# Lattice parameter b, effective hole mass and mean nearest-neighbour distance across crystals of space group P-1

The 7 crystals of space group P-1 in the table below are compared by their lattice parameter b, effective hole mass and mean nearest-neighbour distance. Every entry is a calculated value, obtained with PBEsol as implemented in CP2K.

| crystal | b (Å) | hole mass (mₑ) | mean nearest-neighbour distance (Å) |
|---|---|---|---|
| TiSi2GeO8 | 5.18 | 1.501 | 1.803 |
| SiGe2SnO8 | 5.35 | 1.430 | 1.857 |
| BiSbP2O10 | 5.53 | 2.856 | 1.687 |
| Zn2PHO5 | 5.69 | 2.801 | 1.526 |
| Zn2PHS5 | 7.05 | 1.088 | 1.966 |
| LaMnFeIr2As12 | 7.32 | 0.131 | 2.417 |
| Zn2PHSe5 | 7.88 | 0.603 | 2.125 |

Among these crystals, LaMnFeIr2As12 has the largest mean nearest-neighbour distance, at 2.417 Å, and Zn2PHO5 the smallest, at 1.526 Å. Crystals with a larger mean nearest-neighbour distance tend, on the whole, to have a smaller effective hole mass. One departure from the rule concerns BiSbP2O10 and Zn2PHO5. Although BiSbP2O10 has the larger mean nearest-neighbour distance (1.687 Å, compared with 1.526 Å), its effective hole mass of 2.856 mₑ is larger than the 2.801 mₑ of Zn2PHO5. The mean nearest-neighbour distance increases without interruption in the series Zn2PHO5 1.526 Å, Zn2PHS5 1.966 Å, Zn2PHSe5 2.125 Å, in which one element descends through its group. Whether all of these crystals can be prepared is not something these calculations can settle, and several of them have so far existed only in theory.